## Crystals that contain carbon: formation energy, mean nearest-neighbour distance and density

Each row of the table is one of 17 crystals that contain carbon, and the columns give its formation energy, mean nearest-neighbour distance and density. The numbers were calculated in Quantum ESPRESSO 7.5 with PBEsol.

| crystal | structure | formation energy (eV/atom) | mean nearest-neighbour distance (Å) | density (g/cm³) |
|---|---|---|---|---|
| SiP2C | P1 | 0.227 | 1.90 | 2.76 |
| SiGeC2O8 | P1 | −1.599 | 1.46 | 2.85 |
| MgSnCS | R3m | 0.363 | 2.21 | 3.86 |
| GeSn14C | F-43m | 0.220 | 2.60 | 5.83 |
| V6CN2 | P312 | −0.962 | 1.97 | 6.20 |
| GeSn3C2 | P3m1 | 0.736 | 2.26 | 6.43 |
| Zr2CN | Pmmn | −1.500 | 2.29 | 7.05 |
| SiPbC2 | P3m1 | 0.864 | 1.97 | 7.74 |
| Nb6CN2 | P312 | −0.945 | 2.15 | 8.28 |
| Co4BC | I422 | 0.055 | 2.08 | 8.67 |
| Ta3Nb3As4C2 | P-3m1 | −0.318 | 2.45 | 10.47 |
| HfAg3C | Pm-3m | 0.875 | 2.32 | 10.78 |
| ZrHf2CN2 | P-3m1 | −1.684 | 2.28 | 11.44 |
| VWCN | P2/m | −0.561 | 2.10 | 11.64 |
| Ta2CN | P3m1 | −0.408 | 2.03 | 12.13 |
| Ta4V2C3N3 | P-62m | −0.780 | 2.16 | 12.23 |
| Hf4CN | Cmmm | −1.038 | 2.23 | 13.20 |

GeSn14C has the largest mean nearest-neighbour distance in the table, at 2.60 Å. The smallest mean nearest-neighbour distance belongs to SiGeC2O8, at 1.46 Å. Within this set, there is no clear link between density and mean nearest-neighbour distance.